The table below lists the band gap and volume per atom of 8 crystals of space group P-43m, all calculated with MS2 in VASP.

| crystal | band gap (eV) | volume per atom (Å³) |
|---|---|---|
| GaAl3N4 | 3.729 | 10.571 |
| Al3InSb4 | 1.192 | 30.581 |
| In4AsP3 | 0.728 | 26.350 |
| Sn3As4 | 0.717 | 27.281 |
| Si7Sn | 0.612 | 21.597 |
| AlIn3Sb4 | 0.502 | 33.170 |
| In4SbP3 | 0.331 | 27.768 |
| CrReO4 | 0.000 | 13.794 |

The largest band gap in the table belongs to GaAl3N4 (3.729 eV). The smallest band gap belongs to CrReO4 (0.000 eV). No clear pattern connects band gap with volume per atom across the table. Of the crystals listed, 3 contain aluminium. Their mean band gap is 1.808 eV, while the others have a mean of 0.478 eV.